Table of work function and density of states near the Fermi level for sheets that contain selenium

Here is what I got for 8 sheets that contain selenium. The table lists their work function and density of states near the Fermi level, all calculated with MS2 in GPAW 26.7.0. Before these calculations, the geometries had already been relaxed with PBE+D3(BJ).

| crystal | form | work function (eV) | DOS within 0.2 eV of the Fermi level (states/eV per atom) |
|---|---|---|---|
| NbSe2 | 2 layers | 5.683 | 0.85 |
| TaSe2 | turned 180°, Se over Ta | 5.551 | 0.79 |
| Hf3TaSe5S3 | 2 layers | 5.229 | 0.28 |
| TiSe2 | turned 180°, Se over Ti | 5.425 | 0.25 |
| HfTeSe | 2 layers | 4.956 | 0.20 |
| VSn2Se4S2 | single layer | 5.778 | 0.19 |
| TiSeS | 3 layers | 5.476 | 0.18 |
| TiSnSe2S2 | 2 layers | 5.990 | 0.18 |

As far as I can tell, the density of states near the Fermi level doesn't follow the work function here, in either direction. Taking only the 4 crystals that contain sulfur, the average density of states near the Fermi level is 0.21 states/eV per atom. The remaining crystals average 0.52 states/eV per atom.